Results for crystals of the CdI2 type that contain oxygen: band gaps

This entry records the band gaps of 7 crystals of the CdI2 type that contain oxygen. The values came from DD-r2SCANH calculations run in VASP. The crystal structures had been relaxed with r2SCAN+D3(BJ) before these calculations. Mean atomic masses were taken from the formulas, not from the calculations.

| crystal | mean atomic mass (u) | band gap (eV) |
|---|---|---|
| SiO2 | 20 | 10.8 |
| NiO2 | 30 | 1.9 |
| GeO2 | 35 | 6.8 |
| PdO2 | 46 | 1.9 |
| SnO2 | 50 | 5.0 |
| HfO2 | 70 | 7.3 |
| PtO2 | 76 | 2.6 |

Across these crystals, the band gap showed no clear dependence on the mean atomic mass.